The following 17 crystals of the Cu3Au type are listed with their elastic constant C11, density and elastic constant C12, as calculated with PBEsol in the program SIESTA.

```
crystal  C11 (GPa)  density (g/cm³)  C12 (GPa)
NaZn3        84.91            5.518       44.7
MgZr3       124.81            5.703       66.2
ScGa3       149.43            6.287       54.8
TiZn3       169.98            7.149      112.5
La3Sn        73.91            7.191       39.0
MnZn3       189.78            8.017      107.9
NbZn3       220.64            8.316      104.6
In3Pd        94.54            8.994       65.1
MgPd3       188.59            9.548      141.0
ScPd3       232.31            9.893      143.2
YPd3        203.84           10.161      115.8
MnPd3       233.04           10.869      159.4
GaRu3       309.69           11.316      245.0
AgAu3       169.41           17.081      147.0
Au3Pd       201.78           17.487      173.9
GaPt3       345.09           18.396      202.8
AgPt3       290.18           18.756      208.9
```

Crystals with a higher elastic constant C12 tend to have a higher elastic constant C11 as well. The trend does not hold everywhere. Compared with NbZn3, AgAu3 has a higher elastic constant C12 (147.0 GPa against 104.6 GPa), but its elastic constant C11 is lower (169.41 GPa against 220.64 GPa). The highest elastic constant C11 in the table belongs to GaPt3 (345.09 GPa), the lowest to La3Sn (73.91 GPa).